These are calculated values, not measured ones: electron affinity, minimum direct gap and ionisation energy for 10 films that contain lithium, computed with HSE06 using VASP. All geometries come from an earlier relaxation with PBEsol.

```json
[
  {"crystal": "NaLiCl2(110)", "crystal structure": "P4/mmm", "film": "10.7 Å", "electron affinity (eV)": 1.130, "minimum direct gap (eV)": 6.6, "ionisation energy (eV)": 7.72},
  {"crystal": "Li2O(311)", "crystal structure": "–", "film": "14 Å, Li at the surface", "electron affinity (eV)": 1.177, "minimum direct gap (eV)": 4.1, "ionisation energy (eV)": 5.08},
  {"crystal": "NaLi5P2(11-20)", "crystal structure": "P3m1", "film": "4.3 Å", "electron affinity (eV)": 1.993, "minimum direct gap (eV)": 1.2, "ionisation energy (eV)": 3.19},
  {"crystal": "Li3Bi(0001)", "crystal structure": "P6_3/mmc", "film": "16.9 Å", "electron affinity (eV)": 2.200, "minimum direct gap (eV)": 1.4, "ionisation energy (eV)": 3.26},
  {"crystal": "Li2AgCl3(010)", "crystal structure": "Immm", "film": "13.1 Å", "electron affinity (eV)": 2.202, "minimum direct gap (eV)": 4.5, "ionisation energy (eV)": 6.65},
  {"crystal": "LiAgCl2(11-20)", "crystal structure": "R3m", "film": "4.0 Å", "electron affinity (eV)": 2.541, "minimum direct gap (eV)": 4.8, "ionisation energy (eV)": 7.30},
  {"crystal": "BaLiBi(11-20)", "crystal structure": "P-6m2", "film": "12.1 Å", "electron affinity (eV)": 2.724, "minimum direct gap (eV)": 0.4, "ionisation energy (eV)": 3.17},
  {"crystal": "LiInCl2(001)", "crystal structure": "–", "film": "9 Å, Li at the surface", "electron affinity (eV)": 3.143, "minimum direct gap (eV)": 3.4, "ionisation energy (eV)": 6.33},
  {"crystal": "LiNbO3(11-20)", "crystal structure": "R3c", "film": "10.3 Å", "electron affinity (eV)": 3.511, "minimum direct gap (eV)": 4.5, "ionisation energy (eV)": 8.00},
  {"crystal": "LiInTe2(11-20)", "crystal structure": "P3m1", "film": "11.3 Å", "electron affinity (eV)": 4.187, "minimum direct gap (eV)": 1.7, "ionisation energy (eV)": 5.90}
]
```

Of all entries, LiInTe2(11-20) has the largest electron affinity (4.187 eV), while the electron affinity of NaLiCl2(110) is smallest (1.130 eV). In this table the minimum direct gap and the electron affinity show no clear relation.